Crystals that contain carbon, calculated density and minimum direct gap

Set: 15 crystals that contain carbon. Quantities: density and minimum direct gap. Source: PBEsol calculations in VASP 6.6.1.

| crystal | density (g/cm³) | minimum direct gap (eV) |
|---|---|---|
| Sc3C2Br (P-3m1) | 4.304 | 0.5 |
| LiGaC (half-Heusler) | 4.907 | 1.9 |
| YAl2CNO (R-3m) | 4.216 | 1.1 |
| MgB2C2 (P-3m1) | 3.162 | 2.9 |
| ZrSi3C4 (R3m) | 3.922 | 1.1 |
| SrAl2C2 (P-3m1) | 3.935 | 1.3 |
| SiPbC2 (P6_3mc) | 7.707 | 0.8 |
| NaLuC4 (Cm) | 4.543 | 2.9 |
| CS2 (Ima2) | 2.216 | 1.8 |
| CsBC7 (Amm2) | 2.879 | 0.5 |
| BiCN2F (Cmcm) | 7.058 | 1.5 |
| Sc2CF2 (P-3m1) | 3.663 | 1.3 |
| YCO (C2/m) | 4.676 | 2.9 |
| KAuC2N2 (R-3) | 3.654 | 2.4 |
| K2ZnC2O6 (R-3m) | 3.308 | 2.9 |

In this set, the minimum direct gap does not follow the density. Sc2CF2 and KAuC2N2 have nearly the same density, 3.663 g/cm³ and 3.654 g/cm³. Their minimum direct gap differs clearly: 1.3 eV against 2.4 eV.